### Table of minimum direct gap, ionisation energy and electron affinity for sheets that contain bismuth

The table below holds the minimum direct gap, ionisation energy and electron affinity for 11 sheets that contain bismuth. All values are computed with HSE06@PBE in GPAW. The geometries were relaxed with PBEsol in a separate step before I ran these calculations.

| crystal | minimum direct gap (eV) | ionisation energy (eV) | electron affinity (eV) |
|---|---|---|---|
| SrBiO2F | 2.122 | 5.3 | 3.21 |
| BiBr3 | 3.957 | 7.7 | 3.89 |
| SnBi2Te4 | 1.141 | 5.1 | 4.11 |
| BiAsS3 | 2.104 | 6.2 | 4.19 |
| LiBiCl4 | 4.134 | 8.0 | 4.21 |
| BiClO | 4.758 | 8.0 | 4.23 |
| SrBiTe2F | 0.928 | 5.3 | 4.40 |
| BiPS3 | 1.584 | 6.0 | 4.56 |
| CdBiSe2Cl | 1.461 | 6.2 | 4.71 |
| Bi4Se5S | 1.734 | 6.2 | 4.82 |
| Bi4Te3S3 | 1.160 | 5.7 | 4.82 |

Of all the crystals here, BiClO has the largest minimum direct gap (4.758 eV) and SrBiTe2F the smallest minimum direct gap (0.928 eV). As a rule, the minimum direct gap is larger where the ionisation energy is higher, though not in every case. Against this tendency, the minimum direct gap of CdBiSe2Cl (1.461 eV) is smaller than that of SrBiO2F (2.122 eV), although CdBiSe2Cl has a higher ionisation energy (6.2 eV against 5.3 eV). The mean minimum direct gap comes to 1.076 eV over the 3 crystals that contain tellurium, and to 2.732 eV over all others.